Here are 10 crystals that contain oxygen together with their mean nearest-neighbour distance, phonon-limited resistivity at 300 K and electron–phonon coupling constant. These values are calculated, not measured: the method is r2SCAN, and the program is the unnamed code.

| crystal | mean nearest-neighbour distance (Å) | resistivity from phonons at 300 K (μΩ cm) | electron–phonon coupling λ |
|---|---|---|---|
| La3YO (Pm-3m) | 2.8116 | 37.4 | 0.527 |
| La3SnO (Pm-3m) | 2.7398 | 42.4 | 0.771 |
| Y3MgO (Pm-3m) | 2.6176 | 29.2 | 0.230 |
| Y3AlO (Pm-3m) | 2.5553 | 31.1 | 0.441 |
| Sc2AsO (R-3m) | 2.4311 | 91.0 | 1.218 |
| Sc3InO (Pm-3m) | 2.4005 | 33.0 | 0.344 |
| Sc3GaO (Pm-3m) | 2.3479 | 32.1 | 0.370 |
| BaNaNb2O6 (P4/mmm) | 2.1805 | 16.6 | 0.215 |
| K2NbRuO6 (Fm-3m) | 2.1134 | 22.9 | 0.214 |
| IrRuO4 (P-42_1m) | 1.9470 | 14.8 | 0.220 |

Now compare phonon-limited resistivity at 300 K with electron–phonon coupling constant. On the whole, the crystals with a higher phonon-limited resistivity at 300 K are also the ones whose electron–phonon coupling constant is larger. Compare Sc3InO and Y3AlO. Sc3InO has the higher phonon-limited resistivity at 300 K, 33.0 μΩ cm against 31.1 μΩ cm. But its electron–phonon coupling constant, 0.344, is smaller than the 0.441 of Y3AlO. Here is one more exception to the tendency. Compare K2NbRuO6 (phonon-limited resistivity at 300 K: 22.9 μΩ cm, electron–phonon coupling constant: 0.214) with IrRuO4 (phonon-limited resistivity at 300 K: 14.8 μΩ cm, electron–phonon coupling constant: 0.220). Of the two, K2NbRuO6 has the higher phonon-limited resistivity at 300 K, but its electron–phonon coupling constant is smaller. Splitting the table helps here. The 3 crystals that contain scandium average 52.0 μΩ cm in phonon-limited resistivity at 300 K, while the rest average 27.8 μΩ cm. Of all the crystals listed, Sc2AsO has the highest phonon-limited resistivity at 300 K, 91.0 μΩ cm, while IrRuO4 has the lowest, 14.8 μΩ cm.